### Density of states near the Fermi level and net spin moment per atom across films that contain aluminium, as calculated

Each of the 10 films that contain aluminium in this table has its density of states near the Fermi level and net spin moment per atom from a PBE calculation run in GPAW 26.7.0.

\begin{tabular}{lrrrr}
\hline
crystal & crystal structure & film & DOS within 0.2 eV of the Fermi level (states/eV per atom) & net moment per atom (μB) \\
\hline
Al2CoPt(110) & P4/mmm & 8.5 Å & 0.5 & 0.024 \\
Al3In2Co5Cu5(100) & – & 7 Å, In at the surface & 0.9 & 0.168 \\
Ti4AlGaSi2(010) & – & 10 Å, Al at the surface & 0.9 & 0.211 \\
AlCoAg(11-20) & P3m1 & 5.6 Å & 0.8 & 0.469 \\
Mn2Al5(100) & P4/mbm & 13.2 Å & 0.6 & 0.646 \\
VAlBi(0001) & P3\_112 & 7.2 Å & 0.8 & 0.672 \\
AlCo2Ni2Pt(001) & – & 13 Å, Al at the surface & 1.1 & 0.755 \\
AlCo3Ni2Ir2(100) & – & 10 Å, Al at the surface & 1.3 & 0.765 \\
Al3Fe2(0001) & – & 12 Å, Fe at the surface & 1.1 & 1.011 \\
AlFe3(110) & Fm-3m & 8.1 Å & 1.0 & 1.664 \\
\hline
\end{tabular}

Crystals with a higher density of states near the Fermi level tend to have a larger net spin moment per atom as well. The rule does not hold for every pair. Al3In2Co5Cu5(100) has a higher density of states near the Fermi level than Mn2Al5(100) (0.9 states/eV per atom against 0.6 states/eV per atom), yet a smaller net spin moment per atom (0.168 μB against 0.646 μB). Al2CoPt(110) has the smallest net spin moment per atom in the set, 0.024 μB, while that of AlFe3(110) is the largest, at 1.664 μB.